We calculate the volume per atom, band gap and effective electron mass of 10 crystals that contain rubidium with PBEsol in SIESTA and collect the values in the table below. We obtain the mean atomic mass from the formula, not from the calculations.

| crystal | structure | volume per atom (Å³) | mean atomic mass (u) | band gap (eV) | electron mass (mₑ) |
|---|---|---|---|---|---|
| RbCa2AsSe | I-4m2 | 38.8 | 64 | 0.34 | 0.25 |
| RbBa2PCl2 | P-6m2 | 34.3 | 77 | 1.47 | 0.38 |
| Rb2AgSbBr6 | Fm-3m | 33.9 | 88 | 0.66 | 0.26 |
| RbLaS2 | R-3m | 29.8 | 72 | 2.43 | 0.60 |
| RbLi2Sb | Heusler | 24.9 | 55 | 1.14 | 0.39 |
| RbKSn2O3 | R-3m | 22.2 | 59 | 1.06 | 0.27 |
| Rb2PdF6 | Fm-3m | 16.8 | 43 | 2.18 | 2.45 |
| RbKAl2F8 | Cmmm | 13.5 | 28 | 7.00 | 0.51 |
| RbCaHfNbO6 | F-43m | 13.3 | 49 | 2.34 | 0.47 |
| Rb3TaNb2O9 | Cm | 13.2 | 51 | 2.03 | 0.60 |

RbCa2AsSe shows the smallest band gap, 0.34 eV, and RbKAl2F8 the largest, 7.00 eV. Crystals with a larger effective electron mass mostly have a larger band gap as well. Compare Rb2PdF6 with RbKAl2F8: Rb2PdF6 has the larger effective electron mass (2.45 mₑ versus 0.51 mₑ) but the smaller band gap (2.18 eV versus 7.00 eV). Compared with measurement, PBEsol usually underestimates band gaps.